Using the unnamed code at the rVV10 level, the density of states near the Fermi level, volume per atom, formation energy and band gap were obtained for 8 crystals that contain zinc. They are listed below.

| crystal | structure | DOS within 0.2 eV of the Fermi level (states/eV per atom) | volume per atom (Å³) | formation energy (eV/atom) | band gap (eV) |
|---|---|---|---|---|---|
| Zn3BN3 | P4/mmm | 0.07 | 10.90 | -0.05 | 0.00 |
| ZnSiP2 | P3m1 | 0.22 | 19.80 | -0.19 | 0.00 |
| ThZn2 | P6/mmm | 1.07 | 22.01 | -0.30 | 0.00 |
| TiZnSnTe4 | R3m | 0.42 | 30.52 | -0.36 | 0.00 |
| ZnCuO2 | P4mm | 0.24 | 12.46 | -0.85 | 0.00 |
| ZnFeO2 | P4mm | 0.56 | 11.03 | -1.00 | 0.00 |
| ZnCuO2 | P2_1/m | 0.23 | 11.56 | -1.02 | 0.00 |
| ZnSiGe2O5 | P3m1 | 0.12 | 13.32 | -1.41 | 0.00 |

The density of states near the Fermi level does not follow the formation energy in any evident way in these data. Crystals that contain oxygen (4 of them) have an average formation energy of -1.07 eV/atom, and the others one of -0.23 eV/atom. At -0.05 eV/atom, the formation energy of Zn3BN3 is the highest in the table. That of ZnSiGe2O5, -1.41 eV/atom, is the lowest.